## Distance to the site's neighbours, change in volume per atom and substitution energy of germanium-doped crystals

The table lists 8 germanium-doped crystals. For each, it gives the distance to the site's neighbours, change in volume per atom and substitution energy. All values were calculated with PET-MAD-S 1.6 in UPET.

```
crystal   crystal structure                      defect  mean distance to neighbours (Å)  change in volume (%)  substitution energy (eV)
GaP             zinc blende  Ge-doped, cell of 32 atoms                            2.375                 0.990                       1.7
Cu3SbSe4              I-42m  Ge-doped, cell of 32 atoms                            2.422                −1.776                      −0.7
AlCo2Si2              P-3m1  Ge-doped, cell of 45 atoms                            2.579                 0.478                       0.8
Al4CuPt3                 R3  Ge-doped, cell of 32 atoms                            2.624                 0.489                       1.9
Al8Mo3                 C2/m  Ge-doped, cell of 33 atoms                            2.764                −0.248                       0.6
V2GaC              P6_3/mmc  Ge-doped, cell of 32 atoms                            2.796                 0.021                       0.2
Li5Al4                 C2/m  Ge-doped, cell of 72 atoms                            2.940                −0.241                      −0.4
GaInTe2                R-3m  Ge-doped, cell of 28 atoms                            3.004                 0.361                       0.5
```

Compare the substitution energy with the change in volume per atom. Crystals with a higher substitution energy mostly have a larger change in volume per atom too. This is a tendency, not a rule. An exception is Ge-doped Al8Mo3 compared with Ge-doped V2GaC. Its substitution energy is higher: 0.6 eV versus 0.2 eV. Its change in volume per atom is smaller: −0.248 % versus 0.021 %. Ge-doped Al4CuPt3 has the highest substitution energy in the table, at 1.9 eV. Ge-doped Cu3SbSe4 has the lowest, at −0.7 eV. Two conventions apply. The defects are neutral. Atoms are exchanged with the pure elements.